We calculated the surface energy and mean nearest-neighbour distance for 9 films that contain niobium and collected the results in the table below. The method was PET-MAD-S 1.6, and the program was UPET 0.3.1.

```
crystal        crystal structure    film  surface energy (J/m²)  mean nearest-neighbour distance (Å)
NbAlN2(11-20)               R-3m   5.8 Å                    2.7                               1.9680
Ti4NbN5(100)                I4/m   6.8 Å                    1.8                               2.0017
ScNbB2(100)               Pmn2_1   4.7 Å                    2.9                               2.0677
TaNbC2(10-10)               R-3m   3.6 Å                    3.0                               2.1010
TaNbN(100)                P4/nmm   6.2 Å                    2.9                               2.1140
NbN(11-20)               WC type   7.4 Å                    3.3                               2.1505
NbP(110)                  I4_1md   5.9 Å                    2.2                               2.4603
NbW(010)                    Cmmm   4.5 Å                    2.8                               2.6864
Nb8Au(100)                I4/mmm  14.5 Å                    2.8                               2.7659
```

We looked for a trend between the mean nearest-neighbour distance and the surface energy and did not find one in this table. The largest mean nearest-neighbour distance in the table belonged to Nb8Au(100), with 2.7659 Å, and the smallest to NbAlN2(11-20), with 1.9680 Å.